The table lists the minimum direct gap, volume per atom and density of 11 crystals of space group I4/mmm, calculated with PW91 in SIESTA 5.4.2. The mean atomic mass is computed from the formula and is not an output of the calculations.

```
crystal      minimum direct gap (eV)  volume per atom (Å³)  density (g/cm³)  mean atomic mass (u)
Ba2HfO4                          3.7                  17.0             7.20                  73.9
BaO2                             2.4                  17.2             5.46                  56.4
Sr2HgN2                          1.0                  20.4             6.59                  80.8
Sc2InN3                          0.6                  12.2             5.62                  41.1
LiCuO                            1.7                  11.8             4.06                  28.8
Ba2TiO4                          2.0                  15.6             5.86                  55.2
Ba2ZrO4                          3.2                  17.3             5.90                  61.4
Sr2ZnN2                          0.7                  19.2             4.64                  53.7
Sc3In2N5                         0.4                  12.2             5.90                  43.5
Nb2O5                            0.9                  19.3             3.27                  38.0
Ba3In2Cl2O5                      1.8                  19.7             5.57                  66.0
```

The density mostly increases along with the mean atomic mass, with some exceptions. Compare Ba3In2Cl2O5 and Sc3In2N5: the mean atomic mass is 66.0 u for Ba3In2Cl2O5 and 43.5 u for Sc3In2N5, so Ba3In2Cl2O5 has the higher mean atomic mass. Its density is nevertheless lower, at 5.57 g/cm³ against 5.90 g/cm³. With a volume per atom of 19.7 Å³, the atoms of Ba3In2Cl2O5 occupy more space than those of Sc3In2N5, which need 12.2 Å³. This outweighs their larger mass and makes Ba3In2Cl2O5 the less dense crystal. At 7.20 g/cm³, the density of Ba2HfO4 is the highest in the set. The density of Nb2O5, 3.27 g/cm³, is the lowest. Of the crystals listed, 5 contain barium. Their mean density is 6.00 g/cm³, while the others average 5.01 g/cm³.